Mean nearest-neighbour distance, density and minimum direct gap for crystals that contain tellurium

The table lists mean nearest-neighbour distance, density and minimum direct gap for 8 crystals that contain tellurium, calculated with r2SCAN in GPAW.

\begin{tabular}{lrrrr}
\hline
crystal & structure & mean nearest-neighbour distance (Å) & density (g/cm³) & minimum direct gap (eV) \\
\hline
SnPbTe2 & Pmm2 & 3.10 & 7.11 & 0.4 \\
ZnBeHgTe3 & P3m1 & 2.58 & 6.35 & 1.0 \\
GeTe & rock salt & 2.98 & 6.29 & 0.2 \\
Cd2HgTe2S & Imm2 & 2.71 & 6.21 & 0.5 \\
GeSnTe2 & Cm & 2.88 & 6.13 & 0.6 \\
ZnPbTeS & R3m & 2.65 & 5.84 & 1.6 \\
Zn3Cd3Te5S & P3m1 & 2.64 & 5.56 & 0.9 \\
CaAlInTe2S2 & C2 & 2.46 & 3.82 & 2.8 \\
\hline
\end{tabular}

Crystals with a larger minimum direct gap mostly have a lower density. Against this tendency, the minimum direct gap of ZnBeHgTe3 exceeds that of Cd2HgTe2S (1.0 eV against 0.5 eV), while its density is higher: 6.35 g/cm³ against 6.21 g/cm³. The 4 crystals that contain sulfur have a mean density of 5.36 g/cm³. The others average 6.47 g/cm³.